### Exercise: density and mean nearest-neighbour distance across crystals of space group P2/m

The table below lists the calculated density and mean nearest-neighbour distance of 10 crystals of space group P2/m, obtained with PBEsol in Quantum ESPRESSO. Keep in mind that the mean atomic mass follows from the formula alone.

| crystal | mean atomic mass (u) | density (g/cm³) | mean nearest-neighbour distance (Å) |
|---|---|---|---|
| FeCoSb4 | 100 | 8.542 | 2.526 |
| ZrHf2N2 | 95 | 11.473 | 2.252 |
| NbVSe5 | 77 | 5.093 | 2.378 |
| NbCuBr2F | 67 | 5.644 | 2.349 |
| SrNb2C2 | 59 | 5.812 | 2.208 |
| Si3Sn | 51 | 3.644 | 2.413 |
| HfTi2VS8 | 48 | 4.394 | 2.379 |
| Y2AlInN4 | 47 | 6.299 | 2.250 |
| Nb2O5 | 38 | 4.592 | 1.929 |
| SiP2C | 26 | 3.146 | 1.904 |

Of all entries, ZrHf2N2 shows the highest density (11.473 g/cm³), while SiP2C shows the lowest (3.146 g/cm³). Density and mean atomic mass tend to move together here, a higher density mostly coming with a higher mean atomic mass.

Against the tendency, Y2AlInN4 combines a higher density than NbVSe5 (6.299 g/cm³ against 5.093 g/cm³) with a mean atomic mass that is lower (47 u against 77 u). The larger volume per atom of NbVSe5 explains the result: 25.09 Å³, compared with 12.38 Å³ for Y2AlInN4. Density being mean atomic mass over volume per atom, NbVSe5 ends up less dense although its atoms are heavier. Nb2O5 and Si3Sn do not follow the tendency either. Here Nb2O5 has the higher density, at 4.592 g/cm³ against 3.644 g/cm³ for Si3Sn, while its mean atomic mass is lower, with 38 u against 51 u. Since density is mean atomic mass over volume per atom, the volume term decides here. The atoms of Si3Sn occupy 23.12 Å³ each, those of Nb2O5 only 13.73 Å³, so Si3Sn is the less dense of the two despite its heavier atoms.